The table below lists the surface energy and mean nearest-neighbour distance of 9 films with (110) faces, all calculated with PET-OMAD-S in UPET 0.3.1.

| crystal | crystal structure | film | surface energy (J/m²) | mean nearest-neighbour distance (Å) |
|---|---|---|---|---|
| Ti2Ag(110) | I4/mmm | 12.1 Å | 1.855 | 2.776 |
| MgCuSn(110) | half-Heusler | 10.9 Å | 0.948 | 2.615 |
| SrTe(110) | rock salt | 7.0 Å | 0.644 | 3.255 |
| SrS(110) | rock salt | 12.8 Å | 0.883 | 2.897 |
| PbSe(110) | rock salt | 6.6 Å | 0.612 | 2.989 |
| CsCl(110) | CsCl type | 5.6 Å | 0.152 | 3.418 |
| ZrTiN2(110) | P4/mmm | 8.9 Å | 1.282 | 2.123 |
| ZrSi(110) | Cmcm | 7.0 Å | 2.381 | 2.558 |
| NaBi(110) | P4/mmm | 7.2 Å | 0.435 | 3.349 |

- At the top stands CsCl(110), whose mean nearest-neighbour distance of 3.418 Å is the largest in the table. At the other end lies ZrTiN2(110), at 2.123 Å.
- Sorting the table by mean nearest-neighbour distance reveals a broad trend: crystals with a larger mean nearest-neighbour distance mostly have a lower surface energy.
- One pair that goes against it is Ti2Ag(110) and MgCuSn(110). Although Ti2Ag(110) has the larger mean nearest-neighbour distance, 2.776 Å compared with 2.615 Å, its surface energy of 1.855 J/m² is higher than the 0.948 J/m² of MgCuSn(110).